Computed formation energy and density for a set of crystals of space group P3m1

Calculations with rev-vdW-DF2 in VASP 6.6.1 gave the formation energy and density of 14 crystals of space group P3m1, which the table reports.

```
crystal      formation energy (eV/atom)  density (g/cm³)
Pb2SbAsTe5                        −0.19             7.19
GaIn3Te2Se2                       −0.35             5.40
ScGa2BN4                          −0.65             5.19
Zr2Sn2Se7S                        −0.89             5.47
GaIn3Te2S2                        −0.38             5.06
Si7GeC4                            0.16             3.38
TaNbTe3S                          −0.56             7.64
Sb4IN                              0.23             6.62
ReWTe3Se                           0.02             9.44
MgSnN2                            −0.38             4.98
Re4Te2Se3S3                       −0.11             9.06
PtWSnS6                           −0.49             6.39
GeSn4C3                            0.75             6.37
Zr5TeSe8S                         −1.35             5.46
```

In this set, the formation energy does not follow the density in any clear way. Splitting the table gives 6 crystals that contain sulfur, with a mean formation energy of −0.63 eV/atom. The other crystals average −0.05 eV/atom. GeSn4C3 shows the highest formation energy in the table, 0.75 eV/atom. The lowest formation energy, −1.35 eV/atom, belongs to Zr5TeSe8S.